# The mean nearest-neighbour distance and surface energy of films with (100) faces from calculation

Gathered in the table are 16 films with (100) faces, together with their mean nearest-neighbour distance and surface energy as calculated with UPET 0.3.1 using PET-OMat-S.

```
crystal,crystal structure,film,mean nearest-neighbour distance (Å),surface energy (J/m²)
CuBiTeO(100),P4/nmm,6.1 Å,2.38,0.4
TiVNiGe(100),Pmn2_1,6.3 Å,2.48,1.7
GaInAs2(100),Pmn2_1,6.2 Å,2.53,0.5
TaRe(100),Cmmm,9.4 Å,2.64,3.3
Al4GaAs5(100),Imm2,6.1 Å,2.46,0.7
AlGa(100),Aem2,18.3 Å,2.52,0.6
TiPdSi2(100),Pmn2_1,7.8 Å,2.51,1.2
ZrTiCoSi2(100),I-4m2,7.6 Å,2.47,1.9
Co2Si(100),Pnma,4.9 Å,2.28,2.1
Al2CoNi(100),Pmma,8.1 Å,2.43,1.7
InNi2Bi(100),Pmn2_1,8.1 Å,2.56,0.8
SrAuSi3(100),I4mm,4.4 Å,2.65,0.7
AlInAsP(100),Pmn2_1,6.1 Å,2.43,0.7
Ta2Ni3(100),P4/nmm,6.3 Å,2.50,2.8
ZrO2(100),Pca2_1,5.3 Å,2.02,1.0
Cr2Al(100),I4/mmm,5.8 Å,2.40,2.6
```

The highest surface energy in the set belongs to TaRe(100) (3.3 J/m²), and the lowest to CuBiTeO(100) (0.4 J/m²). Knowing the mean nearest-neighbour distance of a crystal in this set says little about its surface energy, since the two vary without any evident pattern.